Here I report calculated effective electron mass, band gap and effective hole mass for 11 crystals of space group I-42m. All values come from PBE calculations carried out in Quantum ESPRESSO.

```
crystal     electron mass (mₑ)  band gap (eV)  hole mass (mₑ)
Zn4TeSe2S                0.101            1.2             0.2
Li2Cu2SnS4               0.125            0.4             0.3
CaIn2Se4                 0.185            1.0             1.5
Mg4TeSe2S                0.202            2.4             0.6
Si7Sn                    0.266            0.5             0.2
RbZr2InO6                0.448            1.7             1.5
SrCaHf2O6                0.850            4.3             1.1
LuScAl2O6                1.329            3.1             1.1
LaScAl2O6                1.395            3.1             1.1
Zr2HfTiO8                2.969            3.4             1.7
Hf3TiO8                  3.029            3.4             1.7
```

In terms of effective electron mass, Hf3TiO8 (3.029 mₑ) and Zn4TeSe2S (0.101 mₑ) mark the two ends of the set. Crystals with a larger effective electron mass tend to have a larger band gap as well. An exception is found for Si7Sn and Zn4TeSe2S: the effective electron mass of Si7Sn is larger (0.266 mₑ against 0.101 mₑ), yet its band gap is smaller (0.5 eV against 1.2 eV). Likewise, the effective electron mass of LaScAl2O6 (1.395 mₑ) is larger than that of SrCaHf2O6 (0.850 mₑ), while the band gap of LaScAl2O6 (3.1 eV) is smaller than that of SrCaHf2O6 (4.3 eV). The mean effective electron mass is 2.283 mₑ for the 3 crystals that contain hafnium and 0.506 mₑ for those that do not.